**Results for crystals of four elements: volume per atom and effective electron mass**

The table below lists the volume per atom and effective electron mass of 14 crystals of four elements, calculated with PBE in ABINIT.

| crystal | structure | volume per atom (Å³) | electron mass (mₑ) |
|---|---|---|---|
| VInSi2O8 | I-4m2 | 10.423 | 2.17 |
| TiTaAlO6 | P4_2nm | 10.554 | 1.37 |
| ZrHf2SnO8 | I-42m | 11.544 | 0.89 |
| Be2GaN2Cl | P-6m2 | 10.127 | 0.67 |
| ScAlCu2O4 | P-3m1 | 11.618 | 0.60 |
| BaAl2B2O7 | R32 | 15.205 | 0.55 |
| Li4H3IO3 | P2_1/m | 13.916 | 0.49 |
| RbAlGeO4 | P6_3 | 16.578 | 0.45 |
| HfSi2SnO8 | I-4m2 | 11.028 | 0.42 |
| NaLiBrCl | R3m | 22.148 | 0.39 |
| Sr2HfSnO6 | I4/m | 13.768 | 0.39 |
| TaBi2SbO8 | Immm | 14.664 | 0.38 |
| Cs2Al2S3O | R-3m | 28.686 | 0.32 |
| ScAl2InN4 | P3m1 | 12.935 | 0.27 |

There is a broad tendency for a larger volume per atom to go with a smaller effective electron mass. RbAlGeO4 and ScAl2InN4 go against this tendency. RbAlGeO4 has the larger volume per atom (16.578 Å³ against 12.935 Å³), yet its effective electron mass is larger (0.45 mₑ against 0.27 mₑ). For VInSi2O8, the volume per atom is 10.423 Å³ and the effective electron mass 2.17 mₑ. For TiTaAlO6, the figures are 10.554 Å³ and 1.37 mₑ, so a similar volume per atom comes with a clearly different effective electron mass.

These results say nothing about whether every crystal listed can actually be made. Some are known only as calculated structures.